Calculated formation energy, mean nearest-neighbour distance and density of crystals that contain arsenic

Using SIESTA with LDA, I calculated the formation energy, mean nearest-neighbour distance and density of 10 crystals that contain arsenic, and these are the values. I list the mean atomic mass for reference. It comes from the formula, not from the calculations. These calculations do not show whether all of these crystals can be made, and some of them exist only on paper.

\begin{tabular}{lrrrrr}
\hline
crystal & structure & formation energy (eV/atom) & mean nearest-neighbour distance (Å) & density (g/cm³) & mean atomic mass (u) \\
\hline
In2AsP & P4/mmm & -0.053 & 2.773 & 6.5 & 83.9 \\
Ga2Sb3AsN4 & Imm2 & -0.071 & 2.101 & 6.3 & 63.6 \\
B2AsN & R3m & -0.172 & 1.707 & 4.8 & 27.6 \\
AlGa5Sb4As2 & Cm & -0.188 & 2.524 & 5.4 & 84.4 \\
Ga2SbAs & R3m & -0.196 & 2.493 & 5.5 & 84.0 \\
Ga5Sb2As2P & R3m & -0.212 & 2.466 & 5.3 & 77.3 \\
Ga2InAs3 & Cm & -0.286 & 2.473 & 5.5 & 79.8 \\
AlGa3In2As6 & P31m & -0.305 & 2.468 & 5.2 & 76.3 \\
Al3In2AsP4 & R3m & -0.413 & 2.396 & 3.7 & 50.9 \\
CaMg2AsN & P4/mmm & -1.139 & 2.324 & 3.6 & 35.5 \\
\hline
\end{tabular}

Most crystals with a higher formation energy also have a higher density. One exception is B2AsN: its formation energy is higher than that of Ga2InAs3 (−0.172 eV/atom against −0.286 eV/atom), yet its density is lower (4.8 g/cm³ against 5.5 g/cm³).

The mean density is 5.5 g/cm³ for the 6 crystals that contain gallium and 4.7 g/cm³ for the remaining ones. The highest density I found is that of In2AsP (6.5 g/cm³). The lowest density is that of CaMg2AsN (3.6 g/cm³).